Table of electron affinity and minimum direct gap for films with (111) faces

Below are electron affinity and minimum direct gap for 10 films with (111) faces. Every value is a calculated result. The calculations used r2SCAN and were run in VASP. The structures used here come from a prior relaxation with PBEsol.

```
crystal       crystal structure                     film  electron affinity (eV)  minimum direct gap (eV)
Cs2SnI6(111)              Fm-3m                   20.0 Å                   5.388                      0.4
Ag2O(111)                     –   11 Å, O at the surface                   4.467                      0.6
Ag8SeO3(111)                  –  11 Å, Se at the surface                   4.365                      0.9
Si(111)                 diamond         12.6 Å, H-capped                   3.740                      2.1
CaICl(111)                    –    8 Å, I at the surface                   2.665                      5.0
CaCl2(111)                    –   8 Å, Cl at the surface                   1.768                      5.9
Sr3H2F4(111)                  –   10 Å, H at the surface                   0.916                      5.3
CaF2(111)              fluorite                   15.7 Å                   0.851                      7.9
Ca2OsH6(111)              Fm-3m                    4.1 Å                   0.789                      3.0
C(111)                  diamond         12.3 Å, H-capped                   0.428                      3.2
```

In this table, a larger minimum direct gap tends to go with a smaller electron affinity. The tendency has exceptions. Compare CaCl2(111) with Ca2OsH6(111). The minimum direct gap is 5.9 eV for CaCl2(111) and 3.0 eV for Ca2OsH6(111), so it is larger for CaCl2(111). The electron affinity is 1.768 eV for CaCl2(111) and 0.789 eV for Ca2OsH6(111), which is larger for CaCl2(111). Consider the 4 crystals that contain calcium. Their minimum direct gap averages 5.5 eV. The remaining crystals average 2.1 eV.